Gap between filled and empty levels and substitution energy of nickel-doped crystals

The table lists gap between filled and empty levels and substitution energy for 11 nickel-doped crystals. All values were calculated with r2SCAN in the unnamed plane-wave code.

```
crystal    crystal structure                             defect  gap between filled and empty levels (eV)  substitution energy (eV)
BaSrTi2O6                R3m         Ni-doped, cell of 40 atoms                                     0.755                     8.580
GeO2                  P3_121         Ni-doped, cell of 27 atoms                                     0.518                     4.941
AlN              zinc blende         Ni-doped, cell of 54 atoms                                     1.361                     4.921
PbTe               rock salt         Ni-doped, cell of 32 atoms                                     0.491                     1.938
ZnAlInO4                Imma         Ni-doped, cell of 28 atoms                                     0.276                     1.400
Cu2ZnSnS4                I-4         Ni-doped, cell of 32 atoms                                     0.000                     1.213
CdSiP2                 I-42d         Ni-doped, cell of 40 atoms                                     0.235                     0.976
ZnH2O2                     –  Ni-doped, sheet, cell of 45 atoms                                     2.331                     0.782
HgTe             zinc blende         Ni-doped, cell of 32 atoms                                     0.000                     0.753
RuSi                   P2_13         Ni-doped, cell of 64 atoms                                     0.000                     0.656
Cu3AsS4               Pmn2_1         Ni-doped, cell of 32 atoms                                     0.000                     0.358
```

In most cases, the gap between filled and empty levels is larger when the substitution energy is higher. This is a tendency, not a law. Ni-doped PbTe goes against this. Its substitution energy is higher than that of Ni-doped ZnH2O2, 1.938 eV against 0.782 eV. Yet its gap between filled and empty levels is smaller: 0.491 eV against 2.331 eV. The defects are neutral. Their energies are for atoms exchanged with the pure elements.